Computed net spin moment per atom and density of states near the Fermi level for a set of crystals of space group R-3m

For 7 crystals of space group R-3m, the net spin moment per atom and density of states near the Fermi level were calculated with r2SCAN+rVV10 in the unnamed plane-wave code, and the table gathers the results. The structures themselves come from an earlier relaxation with PBEsol. One column stands apart: the mean atomic mass follows from the composition, not from the calculations.

```
crystal    net moment per atom (μB)  mean atomic mass (u)  DOS within 0.2 eV of the Fermi level (states/eV per atom)
AlCoCu2                       0.454                    53                                                       0.48
AlCoAg2                       0.464                    75                                                       0.49
Co3Au3Sn2                     0.565                   126                                                       0.52
Co6Cu                         1.538                    60                                                       0.65
AlCoNi2                       0.659                    51                                                       0.81
Co2Ni2Cu                      1.013                    60                                                       0.90
Ni3Pd4                        0.566                    86                                                       0.90
```

AlCoCu2 has the smallest net spin moment per atom in the set, 0.454 μB, while that of Co6Cu is the largest, at 1.538 μB. A larger net spin moment per atom generally goes with a higher density of states near the Fermi level here, although individual crystals may not follow it. One pair that goes against it is Co6Cu and Ni3Pd4. Although Co6Cu has the larger net spin moment per atom, 1.538 μB compared with 0.566 μB, its density of states near the Fermi level of 0.65 states/eV per atom is lower than the 0.90 states/eV per atom of Ni3Pd4.